Each row of the table is one of 6 films with (11-20) faces. The columns give the mean nearest-neighbour distance and minimum direct gap. These are results of PBE calculations in GPAW.

| crystal | crystal structure | film | mean nearest-neighbour distance (Å) | minimum direct gap (eV) |
|---|---|---|---|---|
| CsGeBr3(11-20) | R3m | 8.0 Å | 2.773 | 2.575 |
| K4ZnP2(11-20) | R-3m | 5.7 Å | 2.772 | 0.536 |
| Ge2SnTeSe2(11-20) | P3m1 | 4.2 Å | 2.674 | 1.182 |
| Al2Ga3As5(11-20) | R3m | 4.1 Å | 2.430 | 1.821 |
| CsNaF2(11-20) | R-3m | 9.5 Å | 2.426 | 4.445 |
| GaBAs2(11-20) | P3m1 | 9.3 Å | 2.203 | 0.910 |

No crystal in the table has a minimum direct gap above that of CsNaF2(11-20), which is 4.445 eV. No crystal has one below that of K4ZnP2(11-20), which is 0.536 eV. Sort the crystals by minimum direct gap. The mean nearest-neighbour distance then follows no clear trend.